### Chlorine-doped crystals that contain sulfur: distance to the site's neighbours, substitution energy and maximum gap near the Fermi level

So what we're looking at is distance to the site's neighbours, substitution energy and maximum gap near the Fermi level for 11 chlorine-doped crystals that contain sulfur, all calculated with r2SCAN in VASP.

\begin{tabular}{lrrrrr}
\hline
crystal & crystal structure & defect & mean distance to neighbours (Å) & substitution energy (eV) & max. gap near the Fermi level (eV) \\
\hline
Zn3Al2S6 & R3 & Cl-doped, cell of 33 atoms & 2.410 & 1.77 & 2.8 \\
CoSbS & P2\_13 & Cl-doped, cell of 24 atoms & 2.483 & 1.00 & 0.7 \\
MoS2 & – & Cl-doped, sheet, cell of 36 atoms & 2.503 & 1.16 & 1.5 \\
ZnS & wurtzite & Cl-doped, cell of 36 atoms & 2.534 & 2.16 & 2.6 \\
Zn3SeS2 & P3m1 & Cl-doped, cell of 24 atoms & 2.559 & 1.60 & 2.2 \\
Pt3Se4S2 & – & Cl-doped, sheet, cell of 27 atoms & 2.653 & 0.50 & 1.0 \\
ZrSeS & Imma & Cl-doped, cell of 24 atoms & 2.734 & -0.79 & 0.6 \\
ZnCd5Se3S3 & P3m1 & Cl-doped, cell of 36 atoms & 2.781 & 0.69 & 1.0 \\
Cd3TeSeS & P3m1 & Cl-doped, cell of 36 atoms & 2.858 & 0.58 & 0.3 \\
PbSbS2Br & C2/m & Cl-doped, cell of 30 atoms & 3.008 & -0.33 & 1.3 \\
Pb4Se3S & P4/mmm & Cl-doped, cell of 32 atoms & 3.173 & -0.20 & 0.4 \\
\hline
\end{tabular}

So substitution energy and maximum gap near the Fermi level tend to rise together, and a higher substitution energy generally means a larger maximum gap near the Fermi level. Against the trend, Cl-doped CoSbS has a higher substitution energy than Cl-doped PbSbS2Br, 1.00 eV against −0.33 eV, and a maximum gap near the Fermi level that is smaller, 0.7 eV against 1.3 eV. The maximum gap near the Fermi level spans from 0.3 eV for Cl-doped Cd3TeSeS up to 2.8 eV for Cl-doped Zn3Al2S6. The energies below are for neutral defects, with atoms exchanged with the pure elements.